**Crystals of space group I-42d: Young's modulus, lattice parameter a and density**

For this report, the Young's modulus, lattice parameter a and density of 11 crystals of space group I-42d were calculated with PBEsol using GPAW 26.7.0, and the results are collected in the following table.

```
crystal,Young's modulus (GPa),a (Å),density (g/cm³)
GaBAs2,169.89,5.2794,5.39
Be2SeS,144.37,4.9951,3.44
ZnSiP2,138.12,5.3589,3.44
AlCuSe2,77.16,5.5691,4.82
CdGeAs2,75.23,5.9401,5.56
MgPbP2,58.37,5.9452,4.66
AlAgS2,57.40,5.6316,3.98
CdPbAs2,51.60,6.1644,6.65
AlAgSe2,49.03,5.9088,5.04
AlAgTe2,47.85,6.2727,5.44
MgCdSe2,41.22,5.9928,4.53
```

At 169.89 GPa, the Young's modulus of GaBAs2 is the highest in the table, whereas MgCdSe2 has the lowest Young's modulus, with 41.22 GPa. The Young's modulus and the lattice parameter a appear to be inversely linked, since a higher Young's modulus generally comes with a smaller lattice parameter a in this set. When CdGeAs2 and AlAgS2 are compared, the tendency is reversed: CdGeAs2 has the higher Young's modulus, 75.23 GPa against 57.40 GPa, yet its lattice parameter a is larger, 5.9401 Å against 5.6316 Å. If the table is split into the 3 crystals that contain silver and the others, the mean Young's modulus is 51.43 GPa for the first group and 94.50 GPa for the second.